### Net spin moment per atom and degree of spin polarisation near the Fermi level of crystals of three elements

We report here the net spin moment per atom and degree of spin polarisation near the Fermi level of 11 crystals of three elements, each calculated with r2SCAN in GPAW.

| crystal | net moment per atom (μB) | degree of spin polarisation (%) |
|---|---|---|
| MnFeSb (P-62m) | 1.9 | 30.62 |
| MnPtSb (P4_2/mmc) | 1.5 | 11.14 |
| MnPtO2 (R-3m) | 1.0 | 72.16 |
| LuMn2Si2 (I4/mmm) | 0.9 | 29.94 |
| Y3CoO6 (P-62m) | 0.4 | 95.70 |
| LaVO3 (R-3c) | 0.4 | 100.00 |
| Fe3SO6 (R3) | 0.4 | 86.77 |
| VPtSi (half-Heusler) | 0.3 | 100.00 |
| HfCoSi (half-Heusler) | 0.3 | 67.13 |
| HfTiCl6 (Fm-3m) | 0.2 | 100.00 |
| Sr2VO4 (I4/mmm) | 0.1 | 98.04 |

- MnFeSb shows the largest net spin moment per atom in the set, 1.9 μB, and Sr2VO4 the smallest, 0.1 μB.
- A higher degree of spin polarisation near the Fermi level mostly goes together with a smaller net spin moment per atom.
- For Y3CoO6 and HfCoSi, the trend does not hold: the degree of spin polarisation near the Fermi level is 95.70 % for Y3CoO6 and 67.13 % for HfCoSi, whereas the net spin moment per atom is 0.4 μB and 0.3 μB, respectively, so the net spin moment per atom of Y3CoO6 is larger.
- The 4 crystals that contain manganese have a mean net spin moment per atom of 1.3 μB, compared with 0.3 μB for the rest.